Numerical experiment: formation energy, density and mean nearest-neighbour distance of crystals of three elements

The following table gives the formation energy, density and mean nearest-neighbour distance of 16 crystals of three elements. The values are results of AM05 calculations carried out in VASP.

<table>
<tr><th>crystal</th><th>structure</th><th>formation energy (eV/atom)</th><th>density (g/cm³)</th><th>mean nearest-neighbour distance (Å)</th></tr>
<tr><td>Fe2CoPb</td><td>F-43m</td><td>0.3601</td><td>11.6</td><td>2.597</td></tr>
<tr><td>FeCoNi2</td><td>R-3m</td><td>0.0107</td><td>9.2</td><td>2.453</td></tr>
<tr><td>VNiSi</td><td>half-Heusler</td><td>-0.3562</td><td>5.8</td><td>2.345</td></tr>
<tr><td>TiTaGe</td><td>I4/mmm</td><td>-0.5128</td><td>10.0</td><td>2.616</td></tr>
<tr><td>AlCuAu2</td><td>I-4m2</td><td>-0.2848</td><td>13.5</td><td>2.685</td></tr>
<tr><td>Pd3PtSi8</td><td>Pm-3m</td><td>-0.3521</td><td>6.5</td><td>2.485</td></tr>
<tr><td>MoSiC2</td><td>P-4m2</td><td>0.4380</td><td>5.3</td><td>1.933</td></tr>
<tr><td>Ti2GeC</td><td>P6_3/mmc</td><td>-0.8876</td><td>5.8</td><td>2.258</td></tr>
<tr><td>WMoSi4</td><td>P2</td><td>-0.5410</td><td>8.2</td><td>2.548</td></tr>
<tr><td>CaSnN2</td><td>R-3m</td><td>0.1189</td><td>4.1</td><td>2.044</td></tr>
<tr><td>InAuSe2</td><td>P3m1</td><td>-0.2317</td><td>7.0</td><td>2.578</td></tr>
<tr><td>TaNbS8</td><td>P422</td><td>-0.5477</td><td>4.8</td><td>2.242</td></tr>
<tr><td>LaAlGe</td><td>I4_1md</td><td>-0.7217</td><td>5.8</td><td>2.730</td></tr>
<tr><td>MgSiAs2</td><td>I-42d</td><td>-0.2792</td><td>3.6</td><td>2.427</td></tr>
<tr><td>ThGeSe</td><td>I4/mmm</td><td>-1.3040</td><td>9.1</td><td>2.940</td></tr>
<tr><td>LuAuGe</td><td>P6_3mc</td><td>-0.7973</td><td>12.7</td><td>2.707</td></tr>
</table>

- The mean nearest-neighbour distance ranges from 1.933 Å for MoSiC2 to 2.940 Å for ThGeSe.
- The density and the mean nearest-neighbour distance broadly go together: crystals whose density is higher mostly have a larger mean nearest-neighbour distance.
- FeCoNi2 and LaAlGe do not fit the pattern. With 9.2 g/cm³, FeCoNi2 has a higher density than LaAlGe with 5.8 g/cm³, yet the mean nearest-neighbour distance of FeCoNi2 (2.453 Å) is smaller than that of LaAlGe (2.730 Å).